### Computed gap between filled and empty levels and maximum atomic spin moment of selected point defects in crystals that contain germanium

This entry collects calculated values of the gap between filled and empty levels and maximum atomic spin moment for 7 point defects in crystals that contain germanium. All calculations were carried out in VASP at the B3LYP level. The structural parameters on which these values rest were obtained in an earlier relaxation with PBEsol.

```json
[
  {"crystal": "GeC3O8", "crystal structure": "C2", "defect": "Ga-doped, cell of 24 atoms", "gap between filled and empty levels (eV)": 0.000, "max. spin moment of an atom (μB)": 0.221},
  {"crystal": "GeC", "crystal structure": "R3m", "defect": "Ge vacancy (site 4 of 5), cell of 29 atoms", "gap between filled and empty levels (eV)": 1.106, "max. spin moment of an atom (μB)": 0.475},
  {"crystal": "HfGeO4", "crystal structure": "Pmn2_1", "defect": "V-doped, cell of 24 atoms", "gap between filled and empty levels (eV)": 2.977, "max. spin moment of an atom (μB)": 0.958},
  {"crystal": "GeO2", "crystal structure": "P3_221", "defect": "Ge vacancy, cell of 26 atoms", "gap between filled and empty levels (eV)": 2.816, "max. spin moment of an atom (μB)": 0.860},
  {"crystal": "SiGeO4", "crystal structure": "P-42_1m", "defect": "Ge vacancy, cell of 23 atoms", "gap between filled and empty levels (eV)": 0.319, "max. spin moment of an atom (μB)": 0.515},
  {"crystal": "Si2GeN4", "crystal structure": "Pm", "defect": "Ge vacancy (site 1 of 2), cell of 27 atoms", "gap between filled and empty levels (eV)": 0.551, "max. spin moment of an atom (μB)": 0.794},
  {"crystal": "Ge3N4", "crystal structure": "I-43d", "defect": "F interstitial, cell of 29 atoms", "gap between filled and empty levels (eV)": 0.000, "max. spin moment of an atom (μB)": 0.113}
]
```

For most pairs of crystals in the table, the one with the larger gap between filled and empty levels also has the larger maximum atomic spin moment. One departure from this pattern concerns the Ge vacancy in GeC and the Ge vacancy in SiGeO4. The gap between filled and empty levels of the Ge vacancy in GeC is larger (1.106 eV against 0.319 eV), while its maximum atomic spin moment is smaller (0.475 μB against 0.515 μB).